Crystals of space group Pmc2_1: calculated formation energy, maximum atomic spin moment and volume per atom

The formation energy, maximum atomic spin moment and volume per atom of 9 crystals of space group Pmc2_1 were obtained from PBE+U calculations performed with VASP 6.6.1 and are collected in the table. The column for the mean atomic mass is given by the formula and does not depend on the calculations.

| crystal | mean atomic mass (u) | formation energy (eV/atom) | max. spin moment of an atom (μB) | volume per atom (Å³) |
|---|---|---|---|---|
| Eu2RhRuGe2 | 108.86 | -0.500 | 6.7 | 20.50 |
| MnInTl4F9 | 77.22 | -2.413 | 4.7 | 18.54 |
| RbMnF5 | 33.63 | -2.780 | 3.0 | 16.65 |
| CsNb2FeO7 | 44.23 | -2.580 | 4.2 | 14.44 |
| RbTa2FeO7 | 55.93 | -2.769 | 4.2 | 13.84 |
| SrGdFe2O5 | 48.51 | -2.569 | 6.8 | 13.45 |
| ScMnAgO4 | 38.82 | -2.203 | 3.3 | 11.41 |
| MnFeO2F2 | 30.13 | -2.195 | 4.3 | 11.31 |
| Mg3NiSi2O8 | 22.55 | -2.951 | 1.8 | 10.58 |

Crystals with a larger maximum atomic spin moment tend to have a higher formation energy as well. SrGdFe2O5 goes against this: its maximum atomic spin moment is larger than that of MnFeO2F2 (6.8 μB against 4.3 μB), yet its formation energy is lower (-2.569 eV/atom against -2.195 eV/atom). Although Eu2RhRuGe2 and SrGdFe2O5 have almost equal maximum atomic spin moments (6.7 μB and 6.8 μB), a clear difference in the formation energy is found, with -0.500 eV/atom against -2.569 eV/atom.